### Crystals of space group C2 that contain iodine: lattice parameter b, band gap, lattice parameter a and formation energy

Tabulated are calculated lattice parameter b, band gap, lattice parameter a and formation energy (r2SCAN, VASP) for 6 crystals of space group C2 that contain iodine.

| crystal | b (Å) | band gap (eV) | a (Å) | formation energy (eV/atom) |
|---|---|---|---|---|
| Cd2CuAg3I8 | 12.62 | 1.86 | 9.067 | -0.60 |
| Cd2Cu3AgI8 | 12.52 | 1.72 | 8.772 | -0.57 |
| Cd4P6ICl | 9.23 | 1.46 | 8.191 | -0.42 |
| Cd4Sb6ICl | 10.47 | 1.10 | 8.799 | -0.33 |
| Cd4Bi6ICl | 10.74 | 0.52 | 8.891 | -0.23 |
| Cd4IN6Cl | 8.22 | 0.19 | 7.507 | 0.39 |

Extremes of formation energy: Cd4IN6Cl at 0.39 eV/atom and Cd2CuAg3I8 at -0.60 eV/atom. Sorted by band gap, the crystals fall in exactly the reverse order of that by formation energy.